This table contains 15 crystals that contain molybdenum with their formation energy and volume per atom, calculated with MACE-MPA-0 in MACE.

\begin{tabular}{lrr}
\hline
crystal & formation energy (eV/atom) & volume per atom (Å³) \\
\hline
WMoN2 (Imm2) & -0.33 & 9.862 \\
TaNbMoC3 (P3m1) & -0.35 & 11.069 \\
CrMoB4 (R-3m) & -0.41 & 8.580 \\
Ti3CrMo2N6 (P-6) & -0.79 & 10.232 \\
ZrAlMoN3 (I4mm) & -0.96 & 10.572 \\
Cr3Mo3Si2 (R32) & -0.27 & 13.226 \\
MgMoN2 (P6\_3/mmc) & -0.77 & 10.139 \\
Nb2AlCo7Mo3 (R3m) & -0.10 & 12.833 \\
Hf3Mo3CN5 (P3m1) & -0.93 & 11.150 \\
NiIr2Mo2Si4 (P3m1) & -0.18 & 15.653 \\
TaMo (Cmmm) & -0.10 & 16.809 \\
CoMoSi4 (Cmme) & -0.25 & 12.703 \\
ReMoS6 (P4/m) & -0.06 & 21.018 \\
HfMoCN (P3m1) & -0.58 & 11.341 \\
HfMo3N4 (I4/mmm) & -0.54 & 10.848 \\
\hline
\end{tabular}

Among the crystals listed, formation energy is highest for ReMoS6 and lowest for ZrAlMoN3, with −0.06 eV/atom and −0.96 eV/atom respectively. A higher formation energy mostly goes with a larger volume per atom. WMoN2 departs from the tendency relative to Hf3Mo3CN5: formation energy −0.33 eV/atom against −0.93 eV/atom, volume per atom 9.862 Å³ against 11.150 Å³. Its volume per atom is thus smaller although its formation energy is higher. Another case: CrMoB4 has a higher formation energy than ZrAlMoN3 (−0.41 eV/atom vs. −0.96 eV/atom), while the volume per atom of CrMoB4 (8.580 Å³) is smaller than that of ZrAlMoN3 (10.572 Å³). For the 7 entries that contain nitrogen, the mean formation energy is −0.70 eV/atom. It is −0.21 eV/atom for all other entries.